Calculated mean nearest-neighbour distance and density of states near the Fermi level for crystals of space group P4mm that contain oxygen

VASP was used to calculate mean nearest-neighbour distance and density of states near the Fermi level at the rev-vdW-DF2 level for 15 crystals of space group P4mm that contain oxygen, and the table reports the values obtained.

```json
[
  {"crystal": "Cr2SiPbO6", "mean nearest-neighbour distance (Å)": 1.899, "DOS within 0.2 eV of the Fermi level (states/eV per atom)": 0.370},
  {"crystal": "MgCu3O4", "mean nearest-neighbour distance (Å)": 1.952, "DOS within 0.2 eV of the Fermi level (states/eV per atom)": 0.348},
  {"crystal": "MgCuO2", "mean nearest-neighbour distance (Å)": 1.962, "DOS within 0.2 eV of the Fermi level (states/eV per atom)": 0.179},
  {"crystal": "ZnCuO2", "mean nearest-neighbour distance (Å)": 1.975, "DOS within 0.2 eV of the Fermi level (states/eV per atom)": 0.232},
  {"crystal": "BiFeO3", "mean nearest-neighbour distance (Å)": 1.993, "DOS within 0.2 eV of the Fermi level (states/eV per atom)": 0.317},
  {"crystal": "MgCdCu2O4", "mean nearest-neighbour distance (Å)": 2.004, "DOS within 0.2 eV of the Fermi level (states/eV per atom)": 0.287},
  {"crystal": "CoRhSb2O6", "mean nearest-neighbour distance (Å)": 2.004, "DOS within 0.2 eV of the Fermi level (states/eV per atom)": 0.468},
  {"crystal": "Mg2ZnCdO4", "mean nearest-neighbour distance (Å)": 2.049, "DOS within 0.2 eV of the Fermi level (states/eV per atom)": 0.037},
  {"crystal": "CoIrBi2O6", "mean nearest-neighbour distance (Å)": 2.057, "DOS within 0.2 eV of the Fermi level (states/eV per atom)": 0.556},
  {"crystal": "CdCuGe2O4", "mean nearest-neighbour distance (Å)": 2.072, "DOS within 0.2 eV of the Fermi level (states/eV per atom)": 0.254},
  {"crystal": "RuBiO3", "mean nearest-neighbour distance (Å)": 2.073, "DOS within 0.2 eV of the Fermi level (states/eV per atom)": 0.509},
  {"crystal": "CuSn3O4", "mean nearest-neighbour distance (Å)": 2.136, "DOS within 0.2 eV of the Fermi level (states/eV per atom)": 0.215},
  {"crystal": "ZnHgSn2O4", "mean nearest-neighbour distance (Å)": 2.164, "DOS within 0.2 eV of the Fermi level (states/eV per atom)": 0.077},
  {"crystal": "GeSnCl2O2", "mean nearest-neighbour distance (Å)": 2.408, "DOS within 0.2 eV of the Fermi level (states/eV per atom)": 0.457},
  {"crystal": "SnPbBr2O2", "mean nearest-neighbour distance (Å)": 2.536, "DOS within 0.2 eV of the Fermi level (states/eV per atom)": 0.512}
]
```

Sorting the entries by mean nearest-neighbour distance does not produce any recognizable order in density of states near the Fermi level. A close match in mean nearest-neighbour distance between Mg2ZnCdO4 and RuBiO3 (2.049 Å, 2.073 Å) is accompanied by a clear difference in density of states near the Fermi level (0.037 states/eV per atom, 0.509 states/eV per atom). Mean nearest-neighbour distance ranges from 1.899 Å for Cr2SiPbO6 to 2.536 Å for SnPbBr2O2.